This entry holds the formation energy, lattice parameter b, volume per atom and band gap of 10 crystals of space group Cm that contain phosphorus, as calculated with revPBE+D3(BJ) in CP2K.

| crystal | formation energy (eV/atom) | b (Å) | volume per atom (Å³) | band gap (eV) |
|---|---|---|---|---|
| Al6As2PN3 | -0.6833 | 3.4744 | 14.7 | 0.291 |
| GeSnAsP | -0.0199 | 3.7390 | 20.4 | 0.000 |
| Ge2SnPbAs2P2 | 0.0246 | 3.7492 | 20.9 | 0.000 |
| GaAlP2 | -0.5009 | 3.8292 | 19.9 | 1.695 |
| Ga2AsP | -0.3366 | 3.9053 | 21.3 | 1.069 |
| AlGa3In2P6 | -0.3433 | 3.9333 | 21.6 | 1.382 |
| GaInP2 | -0.2852 | 3.9834 | 22.5 | 1.056 |
| AlIn2AsP2 | -0.2600 | 4.0840 | 24.2 | 1.038 |
| AlGaIn4As2P4 | -0.2421 | 4.0865 | 24.3 | 0.732 |
| GaIn2Sb2P | -0.0817 | 4.3554 | 29.2 | 0.000 |

In most pairs of crystals, the one with the larger band gap has the lower formation energy. Ga2AsP and Al6As2PN3 go against this tendency. Ga2AsP has the larger band gap (1.069 eV against 0.291 eV), yet its formation energy is higher (-0.3366 eV/atom against -0.6833 eV/atom). The 6 crystals that contain gallium have a mean band gap of 0.989 eV, the others one of 0.332 eV.